For 12 crystals that contain osmium, the volume per atom and density were calculated with PBE. The program used was VASP. The table below shows the results. The mean atomic mass in the table is not a result of the calculations. It follows directly from the chemical formula.

<table>
<tr><th>crystal</th><th>structure</th><th>volume per atom (Å³)</th><th>density (g/cm³)</th><th>mean atomic mass (u)</th></tr>
<tr><td>GaOs3</td><td>P6_3/mmc</td><td>14.4</td><td>18.40</td><td>160.10</td></tr>
<tr><td>LuOs3B2</td><td>P6/mmm</td><td>13.3</td><td>15.91</td><td>127.88</td></tr>
<tr><td>ZrOs2</td><td>P6_3/mmc</td><td>16.9</td><td>15.41</td><td>157.23</td></tr>
<tr><td>ScOs2</td><td>P6_3/mmc</td><td>16.8</td><td>14.05</td><td>141.81</td></tr>
<tr><td>Zn4GaInOs2</td><td>R-3m</td><td>15.3</td><td>11.22</td><td>103.32</td></tr>
<tr><td>Fe2NiOsB4</td><td>Pm</td><td>8.6</td><td>9.77</td><td>50.48</td></tr>
<tr><td>CaOs4Sb12</td><td>Im-3</td><td>24.7</td><td>8.96</td><td>133.07</td></tr>
<tr><td>MgTiOs2C4</td><td>P4mm</td><td>12.0</td><td>8.65</td><td>62.58</td></tr>
<tr><td>Li2PtOsO6</td><td>R-3</td><td>10.2</td><td>8.08</td><td>49.52</td></tr>
<tr><td>Sr2FeOsO6</td><td>I4/mmm</td><td>12.6</td><td>6.81</td><td>51.73</td></tr>
<tr><td>Sr2OsS2O2</td><td>Imm2</td><td>18.7</td><td>5.87</td><td>65.94</td></tr>
<tr><td>CaOsS3</td><td>cubic perovskite</td><td>21.0</td><td>5.17</td><td>65.30</td></tr>
</table>

- The mean atomic mass and the density tend to rise together: a higher mean atomic mass usually goes with a higher density.
- Compare Sr2OsS2O2 and Fe2NiOsB4. Sr2OsS2O2 has the higher mean atomic mass, 65.94 u against 50.48 u. Its density, however, is lower: 5.87 g/cm³ against 9.77 g/cm³.
- Sr2OsS2O2 is less dense than Fe2NiOsB4 even though its atoms are heavier. The reason is that its atoms take up more room: the volume per atom is 18.7 Å³ for Sr2OsS2O2 and 8.6 Å³ for Fe2NiOsB4. Density is the mean atomic mass divided by the volume per atom, so the larger volume outweighs the heavier atoms.